Computed longitudinal speed of sound, elastic constant C44 and density of crystals that contain lead

This table gives the longitudinal speed of sound, elastic constant C44 and density of 11 crystals that contain lead. The values are results of calculations with vdW-DF-cx in SIESTA 5.4.2. Unlike the other columns, the mean atomic mass requires no calculation. The formula determines it.

```
crystal,structure,longitudinal speed of sound (km/s),mean atomic mass (u),C44 (GPa),density (g/cm³)
YPb3,Cu3Au type,2.6,178,23,10.4
PbTe,rock salt,3.2,167,15,8.1
HgPbTe2,R-3m,2.8,166,18,8.9
Pb2SeS,R-3m,3.5,131,49,7.8
PbS,rock salt,3.7,120,18,7.5
Sn2PbSe2S,P3m1,3.9,106,50,6.5
GePbSeS,R3m,4.0,98,51,6.6
Sr3PbO,Pm-3m,4.1,97,42,6.0
YPbPS,P4/mmm,4.7,90,24,6.2
Li2SnPb,P4/mmm,2.9,85,20,6.6
Ca3PbO,Pm-3m,4.9,69,55,5.1
```

Crystals with a higher longitudinal speed of sound tend to have a higher elastic constant C44 as well. The rule is not strict. Not every pair follows this. PbTe has a longitudinal speed of sound of 3.2 km/s, and YPb3 one of 2.6 km/s. The elastic constant C44 of PbTe is lower, however, at 15 GPa compared with 23 GPa. The same holds for YPbPS and Sn2PbSe2S. The longitudinal speed of sound of YPbPS is 4.7 km/s, and that of Sn2PbSe2S is 3.9 km/s. Thus YPbPS has the higher longitudinal speed of sound. Its elastic constant C44 of 24 GPa is nevertheless lower than the 50 GPa of Sn2PbSe2S. The 3 crystals that contain selenium have a mean elastic constant C44 of 50 GPa. For the others, the mean is 27 GPa.